### Table of formation energy, effective electron mass, mean nearest-neighbour distance and effective hole mass for crystals of space group P-42_1m

This table covers 7 crystals of space group P-42_1m. Their formation energy, effective electron mass, mean nearest-neighbour distance and effective hole mass were calculated with PBE using Quantum ESPRESSO.

```
crystal	formation energy (eV/atom)	electron mass (mₑ)	mean nearest-neighbour distance (Å)	hole mass (mₑ)
TiSiO4	-2.74	2.15	1.8145	1.94
HfSiO4	-2.91	1.67	1.8479	2.25
HfSnO4	-2.54	0.38	2.0937	1.79
SiGeO4	-2.07	0.33	1.8000	1.34
HfGeO4	-2.48	0.39	1.9542	1.98
TiGeO4	-2.27	1.46	1.9220	1.74
GeSnO4	-1.57	0.17	1.9450	1.52
```

In most cases, a crystal whose formation energy is higher has a smaller effective hole mass. Compared with TiSiO4, HfGeO4 has a higher formation energy, -2.48 eV/atom against -2.74 eV/atom. Even so, its effective hole mass of 1.98 mₑ is larger than that of TiSiO4, 1.94 mₑ. Down one group of the periodic table, with only one element changed, the formation energy does not change in one direction: HfSiO4 -2.91 eV/atom, HfGeO4 -2.48 eV/atom, HfSnO4 -2.54 eV/atom. Between HfSiO4, at -2.91 eV/atom, and GeSnO4, at -1.57 eV/atom, lie all other formation energies of the table.